Listed below are the mean nearest-neighbour distance, estimated Vickers hardness and longitudinal speed of sound of 7 crystals that contain silicon, as calculated with PET-MAD-S 1.6 in UPET.

\begin{tabular}{lrrrr}
\hline
crystal & structure & mean nearest-neighbour distance (Å) & estimated Vickers hardness (GPa) & longitudinal speed of sound (km/s) \\
\hline
SiGe7 & P-43m & 2.4297 & 6 & 4.885 \\
Si7GeSn2 & Imm2 & 2.4278 & 6 & 5.970 \\
SiGe & zinc blende & 2.4048 & 7 & 6.013 \\
Si3Ge & P3m1 & 2.3711 & 8 & 7.036 \\
Si7Ge & P-43m & 2.3642 & 8 & 7.581 \\
SiSnC2 & P3m1 & 1.9819 & 18 & 7.895 \\
Si4SnC5 & R3m & 1.9008 & 22 & 9.642 \\
\hline
\end{tabular}

Each crystal that ranks higher than another in mean nearest-neighbour distance ranks lower in longitudinal speed of sound. At the top end of the mean nearest-neighbour distance range stands SiGe7 with 2.4297 Å. The bottom end is Si4SnC5 with 1.9008 Å.